Calculated density of states near the Fermi level and Fermi velocity, crystals of space group P4/mmm

The density of states near the Fermi level and Fermi velocity given here for 15 crystals of space group P4/mmm came from TPSS calculations run in VASP 6.6.1. The structures used here had first been relaxed with PBEsol. The mean atomic mass in the table was not a result of the calculations but followed from the formula.

```
crystal,DOS within 0.2 eV of the Fermi level (states/eV per atom),mean Fermi velocity (×10⁵ m/s),mean atomic mass (u)
InCuPb2,0.41,9.81,148
InCuPt2,0.26,6.28,142
CoW,0.57,5.46,121
TiRh2W,0.87,3.94,109
InCuAg2,0.28,11.66,99
Sc2ZnPb,0.63,3.18,91
Mg2AgPt,0.33,8.01,88
NiAg,1.09,3.15,83
TaNbN2,0.39,8.81,75
HfNbN2,0.42,8.56,75
Nb2CrFe,0.64,3.15,73
Ti2RuMo,0.74,5.20,73
FeNi,0.61,4.87,57
Al2CuRu,0.29,6.71,55
V2CrFe,0.53,2.64,52
```

Of all entries, InCuAg2 had the highest Fermi velocity, at 11.66 ×10⁵ m/s, and V2CrFe the lowest, at 2.64 ×10⁵ m/s. In most pairs of crystals, the one with the higher density of states near the Fermi level had the lower Fermi velocity.

An example that did not follow was InCuPb2 against InCuPt2. The density of states near the Fermi level was 0.41 states/eV per atom for InCuPb2 and 0.26 states/eV per atom for InCuPt2, yet the Fermi velocity of InCuPb2 (9.81 ×10⁵ m/s) was higher than that of InCuPt2 (6.28 ×10⁵ m/s). Of the crystals in the table, 3 contain indium. Their mean Fermi velocity was 9.25 ×10⁵ m/s, against 5.31 ×10⁵ m/s for the others.